For 13 crystals of space group Fmm2, the mean nearest-neighbour distance and density were calculated with PET-OMat-S+D3(BJ) using UPET. The values are given below. The column with the mean atomic mass is derived from the formula, not from the calculated results.

```
crystal           mean nearest-neighbour distance (Å)  mean atomic mass (u)  density (g/cm³)
Zn4BeCdHg2Te4Se4                                 2.48                100.65            6.254
AlGaIn2N4                                        1.97                 47.80            6.028
AlGaIn2Sb4                                       2.70                101.67            5.303
Mg2Hg2SeS3                                       2.48                 78.12            5.224
AlGaIn2As4                                       2.50                 78.25            5.091
CoCu2SnS4                                        2.28                 54.12            4.727
Cd2GeSnP4                                        2.42                 67.51            4.726
Cs2InAgBr3Cl3                                    2.86                 83.46            4.422
AlGaIn2P4                                        2.40                 56.28            4.119
Cs2MnH3F3                                        2.05                 42.31            3.609
B6SbN7                                           1.48                 20.33            3.314
Mg3ZnSe2S2                                       2.42                 45.04            3.219
AlB6N7                                           1.47                 13.56            2.439
```

Of all entries, Zn4BeCdHg2Te4Se4 has the highest density, at 6.254 g/cm³, while AlB6N7 has the lowest density, at 2.439 g/cm³. Density and mean atomic mass follow each other loosely: the crystals with a higher density are mostly those with a higher mean atomic mass. A counterexample is given by AlGaIn2N4 and Cs2InAgBr3Cl3. Although AlGaIn2N4 has the higher density (6.028 g/cm³ against 4.422 g/cm³), a lower mean atomic mass is obtained for it (47.80 u against 83.46 u). Although the atoms of Cs2InAgBr3Cl3 are heavier than those of AlGaIn2N4, Cs2InAgBr3Cl3 has the lower density. The reason is the volume per atom, which is 31.3 Å³ for Cs2InAgBr3Cl3 and 13.2 Å³ for AlGaIn2N4, and density is mean atomic mass divided by that volume.